The density and mean nearest-neighbour distance of 8 crystals that contain thallium, calculated at the PET-MAD-S 1.6 level with UPET 0.3.1, are listed in the table. Unlike the other quantities, the mean atomic mass is fixed by the chemical formula and requires no calculation.

```
crystal          density (g/cm³)  mean nearest-neighbour distance (Å)  mean atomic mass (u)
NaTl (P4/mmm)               6.99                               3.2737                113.69
TlBiTe2 (R-3m)              7.78                               3.2359                167.14
CsTlBrCl (P4mm)             4.58                               3.1656                113.16
InTlAsBr (Fmmm)             6.63                               2.8648                118.51
AlTlO2 (Fd-3m)              6.83                               2.1280                 65.84
TlGe2SbN4 (I-4)             7.46                               2.0286                 65.93
V2Tl4O7 (P-3m1)             7.18                               1.9939                 79.34
NbTlF8 (Amm2)               5.50                               1.9901                 44.93
```

Among the crystals listed, NaTl exhibits the largest mean nearest-neighbour distance, at 3.2737 Å, while NbTlF8 exhibits the smallest, at 1.9901 Å. A higher mean atomic mass is generally accompanied by a larger mean nearest-neighbour distance, although the trend is not strict. An exception is provided by V2Tl4O7 and AlTlO2: V2Tl4O7 has the higher mean atomic mass (79.34 u against 65.84 u), yet its mean nearest-neighbour distance is smaller (1.9939 Å against 2.1280 Å).